We report here the density of states near the Fermi level, work function and mean nearest-neighbour distance of 13 films with (110) faces. Each value comes from an r2SCAN calculation run in the unnamed plane-wave code.

| crystal | crystal structure | film | DOS within 0.2 eV of the Fermi level (states/eV per atom) | work function (eV) | mean nearest-neighbour distance (Å) |
|---|---|---|---|---|---|
| Ag8Au(110) | I4/mmm | 18.2 Å | 0.248 | 4.242 | 2.88 |
| SrZn2Ag(110) | P4/mmm | 12.1 Å | 0.480 | 2.920 | 2.81 |
| ZrRu(110) | CsCl type | 13.7 Å | 0.571 | 4.160 | 2.76 |
| TiAlAg2(110) | P4/mmm | 8.4 Å | 0.609 | 4.262 | 2.73 |
| Ta8Co(110) | I4/mmm | 13.5 Å | 0.901 | 4.856 | 2.73 |
| ScHfCu2(110) | P4/mmm | 11.3 Å | 1.013 | 3.819 | 2.68 |
| TaNbRu2(110) | P4/mmm | 8.7 Å | 0.881 | 4.689 | 2.64 |
| TiAlCu2(110) | Heusler | 4.2 Å | 0.850 | 4.349 | 2.53 |
| LaIrP(110) | I4_1md | 5.8 Å | 0.413 | 3.129 | 2.51 |
| RuSi(110) | CsCl type | 4.1 Å | 0.630 | 4.790 | 2.45 |
| NbO(110) | – | 8 Å, Nb at the surface | 0.652 | 3.245 | 2.06 |
| MoB4(110) | Immm | 12.6 Å | 0.201 | 5.116 | 1.84 |
| LaC2(110) | I4/mmm | 11.2 Å | 0.359 | 2.231 | 1.74 |

Comparing the density of states near the Fermi level with the work function across the table reveals no consistent pattern. Of all entries, MoB4(110) shows the lowest density of states near the Fermi level, 0.201 states/eV per atom, and ScHfCu2(110) the highest, 1.013 states/eV per atom.